### Calculated density and volume per atom, crystals that contain tungsten

The density and volume per atom given here for 9 crystals that contain tungsten came from r2SCAN calculations run in the unnamed code. The column of mean atomic mass was derived from the chemical formula alone and was not calculated.

<table>
<tr><th>crystal</th><th>mean atomic mass (u)</th><th>density (g/cm³)</th><th>volume per atom (Å³)</th></tr>
<tr><td>TiAl2W5 (P-4m2)</td><td>127.6</td><td>13.8</td><td>15.4</td></tr>
<tr><td>RuW (Fd-3m)</td><td>142.5</td><td>16.0</td><td>14.8</td></tr>
<tr><td>TaW3Si7Ge (Cm)</td><td>83.5</td><td>10.0</td><td>13.9</td></tr>
<tr><td>WMoO5 (Amm2)</td><td>51.4</td><td>6.5</td><td>13.1</td></tr>
<tr><td>KWO3 (cubic perovskite)</td><td>54.2</td><td>7.4</td><td>12.1</td></tr>
<tr><td>LiInW2O6 (Fm-3m)</td><td>58.5</td><td>8.1</td><td>12.1</td></tr>
<tr><td>TaWO4 (I-4m2)</td><td>71.5</td><td>10.6</td><td>11.2</td></tr>
<tr><td>NbCr2WN2 (P4/nmm)</td><td>68.1</td><td>10.4</td><td>10.8</td></tr>
<tr><td>Li2CuW2O8 (P-1)</td><td>44.1</td><td>6.9</td><td>10.7</td></tr>
</table>

A larger volume per atom tended to go with a higher mean atomic mass in this table. An example that did not follow was WMoO5 against TaWO4. The volume per atom was 13.1 Å³ for WMoO5 and 11.2 Å³ for TaWO4, yet the mean atomic mass of WMoO5 (51.4 u) was lower than that of TaWO4 (71.5 u). Of the crystals in the table, 5 contain oxygen. Their mean volume per atom was 11.8 Å³, against 13.7 Å³ for the others. At the two ends of the range of volume per atom stood TiAl2W5 with 15.4 Å³ and Li2CuW2O8 with 10.7 Å³.